Computed formation energy, maximum atomic spin moment and density of selected crystals that contain tin

For 8 crystals that contain tin, the formation energy, maximum atomic spin moment and density were calculated with WC, using SIESTA, and are summarised in the table.

\begin{tabular}{lrrrr}
\hline
crystal & structure & formation energy (eV/atom) & max. spin moment of an atom (μB) & density (g/cm³) \\
\hline
CoNi2Sn & F-43m & 0.0223 & 0.743 & 9.78 \\
CoCuAgSn & F-43m & 0.2301 & 0.815 & 9.75 \\
Mn4Sn2CN & P-3m1 & -0.1126 & 2.107 & 8.04 \\
Cr4Sn2CN & P-3m1 & -0.1602 & 1.113 & 7.71 \\
Ti2NbSnO8 & Imm2 & -2.6758 & 0.000 & 5.30 \\
CoCu2SnS4 & Fmm2 & -0.3183 & 1.950 & 4.73 \\
FeCu2SnS4 & Fmm2 & -0.3521 & 3.190 & 4.59 \\
MnCu2SnS4 & I-42m & -0.4139 & 4.315 & 4.45 \\
\hline
\end{tabular}

The largest maximum atomic spin moment in the table is found for MnCu2SnS4 (4.315 μB), the smallest for Ti2NbSnO8 (0.000 μB). A larger maximum atomic spin moment mostly goes with a lower density. The tendency does not hold for CoCuAgSn compared with Ti2NbSnO8. With maximum atomic spin moment values of 0.815 μB and 0.000 μB, their densities are 9.75 g/cm³ and 5.30 g/cm³, so the density of CoCuAgSn is higher.